# Results for point defects in crystals that contain selenium: distance to the site's neighbours and change in volume per atom

Calculations with r2SCAN in VASP 6.6.1 provided the distance to the site's neighbours and change in volume per atom of 9 point defects in crystals that contain selenium, which are listed in the table below.

```
crystal     crystal structure                      defect  mean distance to neighbours (Å)  change in volume (%)
Be4Te3Se                P-43m  As-doped, cell of 32 atoms                           2.2288                −1.917
Cd3HgSeS3                 R3m  Ga-doped, cell of 32 atoms                           2.3767                −0.587
Cd4TeSe3                 Pmm2                    12.5% Al                           2.4533                −0.890
Zn5Se2S3                  R3m                      20% Ga                           2.5615                 4.160
Al4SeC2S                  I-4  Cl-doped, cell of 64 atoms                           2.5677                −0.259
Zn2Cd2SeS3                 Pm                    8.33% Sb                           2.6458                 2.106
InMo3Se3               P6_3/m                    16.7% Cl                           2.6536                −0.205
Cr2CdSe4               spinel  Pb-doped, cell of 28 atoms                           2.8663                 3.443
Cd8SeS7                  Cmmm  Br-doped, cell of 32 atoms                           2.9018                 1.761
```

The change in volume per atom and the distance to the site's neighbours tend to rise together: where the change in volume per atom is larger, the distance to the site's neighbours is mostly larger too. Zn5Se2S3 with 20% Ga and InMo3Se3 with 16.7% Cl run against this tendency. Zn5Se2S3 with 20% Ga has the larger change in volume per atom of the two (4.160 % and −0.205 %), while its distance to the site's neighbours is smaller (2.5615 Å and 2.6536 Å). Of all entries, Zn5Se2S3 with 20% Ga shows the largest change in volume per atom and As-doped Be4Te3Se the smallest, with values of 4.160 % and −1.917 %.